**Debye temperature, volume per atom and Young's modulus for a set of crystals of space group Cm**

For 18 crystals of space group Cm, the table gives the Debye temperature, volume per atom and Young's modulus as calculated with PET-OMAD-S in UPET 0.3.1.

```
crystal,elastic Debye temperature (K),volume per atom (Å³),Young's modulus (GPa)
Cs4GeSnICl11,136.3,31.5,15.45
Ga3InBi2SbP,194.2,29.0,53.83
GaIn4BSb6,203.3,30.3,55.05
AlInSbP,257.6,26.8,64.15
Al7InSb7As,270.6,28.9,70.52
ZrSi2Ge2C,302.8,17.7,72.44
Al3Ga3InAs7,311.7,23.5,86.53
Ca2AsP5,323.4,19.8,58.76
Al5GaInAs6P,339.3,23.2,89.01
YGaN2,398.3,14.1,122.52
Al5As3P2,408.3,21.9,97.12
Al5InP6,442.4,21.2,100.39
AlB2SbAsP,459.8,17.3,143.63
Si11Sn,475.3,21.0,112.13
TiTaNbAl9,547.7,15.6,207.52
Si7Ge3C4,615.2,14.0,197.28
Ti3Mo3C5,656.8,10.8,331.37
B4P3N,1041.0,10.1,345.94
```

The Young's modulus and the Debye temperature tend to rise together. Compare Al7InSb7As with Ca2AsP5: the Young's modulus is 70.52 GPa and 58.76 GPa, so Al7InSb7As has the higher Young's modulus. The Debye temperature of Al7InSb7As (270.6 K) is nevertheless lower than that of Ca2AsP5 (323.4 K). Mean Young's modulus: 200.36 GPa for the 3 crystals that contain carbon, 108.17 GPa for the rest.